Calculated density of states near the Fermi level and surface energy of films with (11-20) faces

Given: the density of states near the Fermi level and surface energy of 10 films with (11-20) faces, as calculated with PBEsol in SIESTA.

| crystal | crystal structure | film | DOS within 0.2 eV of the Fermi level (states/eV per atom) | surface energy (J/m²) |
|---|---|---|---|---|
| Y2Sc2Si3(11-20) | P-6m2 | 11.8 Å | 0.659 | 1.19 |
| LaCoO3(11-20) | R-3c | 5.4 Å | 0.609 | 1.33 |
| MnFeNiPt(11-20) | R3m | 8.0 Å | 1.065 | 2.60 |
| Nb2CN(11-20) | R-3m | 4.7 Å | 0.551 | 3.14 |
| CoNiSi4(11-20) | R-3m | 7.5 Å | 0.385 | 1.85 |
| RhRu(11-20) | WC type | 8.1 Å | 1.672 | 3.51 |
| Al2NiCuPt(11-20) | P3m1 | 6.1 Å | 0.452 | 1.85 |
| TaMoCN(11-20) | P3m1 | 7.3 Å | 0.389 | 3.15 |
| ZrMoN2(11-20) | P-6m2 | 8.8 Å | 0.482 | 2.44 |
| LaY2(11-20) | P-6m2 | 5.4 Å | 1.968 | 1.17 |

The surface energy gives no clear guide to the density of states near the Fermi level here. A near-equal surface energy (1.19 J/m² against 1.17 J/m²) does not give Y2Sc2Si3(11-20) and LaY2(11-20) a similar density of states near the Fermi level. It is 0.659 states/eV per atom for Y2Sc2Si3(11-20) and 1.968 states/eV per atom for LaY2(11-20). The mean density of states near the Fermi level is 0.474 states/eV per atom among the 3 crystals that contain nitrogen and 0.973 states/eV per atom among the rest.